### Table of maximum atomic spin moment and maximum gap near the Fermi level for point defects in crystals that contain oxygen

Calculated here with TASK in VASP 6.6.1: maximum atomic spin moment and maximum gap near the Fermi level of 8 point defects in crystals that contain oxygen, one row per crystal. Before these calculations, all crystal structures had been relaxed with HSE06.

```
crystal   crystal structure                      defect  max. spin moment of an atom (μB)  max. gap near the Fermi level (eV)
KPH2O4                 Fdd2  Ge-doped, cell of 32 atoms                               0.4                                6.50
SiO2                 P6_322  Br-doped, cell of 36 atoms                               0.2                                4.23
MgMoO4                 C2/m  Ta-doped, cell of 24 atoms                               0.4                                3.87
HfSiO4             I4_1/amd  Rh-doped, cell of 48 atoms                               0.7                                2.96
Sr2GeO4                Ama2  La-doped, cell of 28 atoms                               0.2                                2.90
Sc6TeO12                R-3  Ti-doped, cell of 38 atoms                               0.2                                2.52
Bi2SiO5              Cmc2_1  Sb-doped, cell of 32 atoms                               0.2                                2.17
In2O3                  R-3c  Au-doped, cell of 30 atoms                               0.9                                0.97
```

Knowing the maximum gap near the Fermi level of a crystal here says little about its maximum atomic spin moment.